## Data on shear modulus and longitudinal speed of sound for crystals of space group Cmmm

The table lists shear modulus and longitudinal speed of sound for 10 crystals of space group Cmmm, calculated with PET-OMat-S in UPET 0.3.1. The mean atomic mass follows directly from the formula of each crystal and is not a result of the calculations.

| crystal | mean atomic mass (u) | shear modulus (GPa) | longitudinal speed of sound (km/s) |
|---|---|---|---|
| TiNbMn2O8 | 31.55 | 91.0 | 7.98 |
| Ta3NbC4 | 85.47 | 175.5 | 6.56 |
| Cr5Co | 53.15 | 100.2 | 6.52 |
| Al3Ni2Ru | 49.90 | 80.3 | 6.49 |
| ZrNiH2 | 37.98 | 51.6 | 5.48 |
| Fe2CoPd | 69.26 | 50.8 | 5.13 |
| Ag2Ir3Ru5 | 129.78 | 109.4 | 5.09 |
| Fe2NiW2 | 107.61 | 88.5 | 4.98 |
| CrCu5 | 61.62 | 49.1 | 4.82 |
| Y2MgNiAu | 91.56 | 24.5 | 3.85 |

The highest longitudinal speed of sound in the table belongs to TiNbMn2O8 (7.98 km/s), the lowest longitudinal speed of sound to Y2MgNiAu (3.85 km/s). The table shows a tendency for the longitudinal speed of sound to be higher in crystals whose shear modulus is higher. An exception is Ag2Ir3Ru5: its shear modulus is higher than that of Al3Ni2Ru (109.4 GPa against 80.3 GPa), but its longitudinal speed of sound is lower (5.09 km/s against 6.49 km/s). A further exception is Fe2NiW2: its shear modulus is higher than that of ZrNiH2 (88.5 GPa against 51.6 GPa), yet its longitudinal speed of sound is lower (4.98 km/s against 5.48 km/s).